Electron affinity, band gap and ionisation energy of films with (100) faces

The table contains 9 films with (100) faces. For each crystal it shows the electron affinity, band gap and ionisation energy, calculated with HSE06@PBE in GPAW. The structures used here are not relaxed with the same method. They were relaxed earlier with r2SCAN.

```
crystal        crystal structure    film  electron affinity (eV)  band gap (eV)  ionisation energy (eV)
SiGeO4(100)                 Cmmm   9.1 Å                     4.6            4.6                    9.19
NaNO2(100)                  Imm2   5.3 Å                     2.3            4.3                    6.58
HfSnO4(100)                 Cmmm   6.8 Å                     5.5            3.4                    8.92
Cd3Se2S(100)                Imm2   4.3 Å                     3.6            2.8                    6.41
RbO(100)                    Immm  10.4 Å                     0.9            2.4                    3.37
CdHgS2(100)               Pca2_1   3.6 Å                     3.9            2.3                    6.18
AlInP2(100)               Pmn2_1   6.0 Å                     4.1            1.9                    5.96
Pb2SeS(100)               P4/nmm   8.5 Å                     3.2            1.7                    4.93
AlIn2As3(100)              I-4m2   8.4 Å                     3.7            1.7                    5.35
```

The table shows a tendency for the band gap to increase with the ionisation energy. Some crystals do not fit this tendency. The tendency does not hold for AlInP2(100) and RbO(100). For AlInP2(100), the ionisation energy is 5.96 eV and the band gap is 1.9 eV. For RbO(100), they are 3.37 eV and 2.4 eV. So AlInP2(100) has the higher ionisation energy but the smaller band gap. Averaged over the 4 crystals that contain oxygen, the band gap is 3.7 eV. Averaged over the rest, it is 2.1 eV.